Using VASP with PBEsol, the elastic constant C44, static permittivity and elastic constant C33 were calculated for 9 crystals of space group P-3m1, and the table below presents them side by side.

| crystal | C44 (GPa) | static relative permittivity | C33 (GPa) |
|---|---|---|---|
| CsRbI2 | 7.64 | 5.5 | 19.26 |
| K2AgBr3 | 12.75 | 7.3 | 32.48 |
| SrCa2S3 | 47.27 | 11.7 | 100.12 |
| ScGaCu2O4 | 22.89 | 12.0 | 440.57 |
| Ca2MgS3 | 47.85 | 12.8 | 118.67 |
| BaMgAg2P2O8 | 28.94 | 14.7 | 136.10 |
| SrMg2Sb2 | 29.60 | 15.8 | 67.55 |
| LuScAl2O6 | 135.46 | 16.5 | 305.40 |
| Sc2O3 | 98.17 | 25.9 | 217.26 |

The table suggests that the elastic constant C44 follows the static permittivity in the same direction, so that a higher static permittivity generally goes along with a higher elastic constant C44. Compare BaMgAg2P2O8 with SrCa2S3: BaMgAg2P2O8 has the higher static permittivity, 14.7 against 11.7, while its elastic constant C44 of 28.94 GPa is lower than the 47.27 GPa of SrCa2S3. A mean static permittivity of 18.1 is found for the 3 crystals that contain scandium, against 11.3 for all the rest.

Calculations like these leave open whether every crystal listed here can be made. Some of them exist only on paper.